# Table of mean nearest-neighbour distance, formation energy and band gap for crystals of space group P4mm

Each of the 16 crystals of space group P4mm in the table was calculated with vdW-DF-C09 in SIESTA, and the columns give the mean nearest-neighbour distance, formation energy and band gap that came out.

```
crystal,mean nearest-neighbour distance (Å),formation energy (eV/atom),band gap (eV)
MgTiSe3,2.47,-0.83,0.3
Cu2GeSnO4,2.00,-0.98,0.0
MgTiS3,2.33,-1.23,0.5
CuSn5O6,2.18,-1.35,0.0
CdSn5O6,2.24,-1.40,0.3
ZnSn5O6,2.19,-1.47,0.4
MgSn5O6,2.19,-1.67,0.4
MgSnO2,2.07,-1.97,1.3
TiSnPb2O6,2.09,-2.08,1.7
ZrSnPb2O6,2.16,-2.15,2.4
ZrNbPb2O6,2.19,-2.49,0.0
HfTiPb2O6,2.09,-2.72,1.8
ZrHfPb2O6,2.15,-2.78,2.2
MgTiO3,1.89,-3.02,2.7
Sr2ZrTiO6,2.09,-3.60,2.5
Ba2ZrTiO6,2.14,-3.62,2.3
```

Crystals with a higher formation energy tend to have a smaller band gap, though this is not a strict rule. The tendency does not hold for MgTiS3 and ZrNbPb2O6. The formation energy of MgTiS3 is higher, −1.23 eV/atom compared with −2.49 eV/atom, but its band gap, 0.5 eV, is larger than that of ZrNbPb2O6, 0.0 eV. The 5 crystals that contain zirconium have a mean band gap of 1.9 eV, the others one of 0.9 eV. Bear in mind that these calculations say nothing about whether every crystal here can be made, and some are known only on paper.